# Calculated values of defect formation energy, gap between filled and empty levels, outward shift of the neighbours and maximum shift of a host atom for oxygen vacancies in crystals that contain oxygen

The defect formation energy, gap between filled and empty levels, outward shift of the neighbours and maximum shift of a host atom shown in the table for 10 oxygen vacancies in crystals that contain oxygen are not measured but computed, using PBEsol as implemented in VASP.

| crystal | crystal structure | defect | defect formation energy (eV) | gap between filled and empty levels (eV) | mean outward shift of neighbours (Å) | max. shift of a host atom (Å) |
|---|---|---|---|---|---|---|
| TiO2 | P4_2/mnm | O vacancy, cell of 23 atoms | 4.87 | 0.000 | 0.332 | 0.39 |
| Li3TaO4 | I-43m | O vacancy (next to 5 Li and 1 Ta), cell of 31 atoms | 6.78 | 0.858 | 0.056 | 0.14 |
| HfTiO4 | P2_12_12 | O vacancy (next to 2 Hf and 1 Ti), cell of 23 atoms | 6.21 | 0.258 | 0.055 | 0.14 |
| ScTaO4 | Cmmm | O vacancy (next to 1 Sc and 2 Ta), −1.6% biaxial strain in the (001) plane, cell of 23 atoms | 6.39 | 0.146 | 0.018 | 0.22 |
| ScAlO3 | R32 | O vacancy (next to 2 Al), cell of 39 atoms | 6.78 | 1.805 | 0.014 | 0.02 |
| AlGaO3 | Cm | O vacancy (site 4 of 6), cell of 29 atoms | 6.44 | 2.222 | -0.043 | 0.13 |
| KPd2O3 | R-3m | O vacancy, cell of 23 atoms | 2.32 | 0.044 | -0.081 | 0.16 |
| TiGeO4 | I4_1/a | O vacancy, cell of 23 atoms | 3.48 | 1.474 | -0.094 | 0.37 |
| ZnSiO3 | R32 | O vacancy (4-fold site), cell of 39 atoms | 4.20 | 2.768 | -0.224 | 0.62 |
| ScNbGe2O8 | I-4 | O vacancy (site 2 of 2), cell of 23 atoms | 3.58 | 1.925 | -0.413 | 0.41 |

A general trend links the two properties, in that a larger maximum shift of a host atom usually comes with a lower defect formation energy. Compare the O vacancy in TiO2 with the O vacancy in KPd2O3: the O vacancy in TiO2 has the larger maximum shift of a host atom, 0.39 Å against 0.16 Å, while its defect formation energy of 4.87 eV is higher than the 2.32 eV of the O vacancy in KPd2O3. The maximum shift of a host atom ranges from 0.02 Å for the O vacancy in ScAlO3 up to 0.62 Å for the O vacancy in ZnSiO3, so these two crystals mark the smallest and the largest maximum shift of a host atom in the table.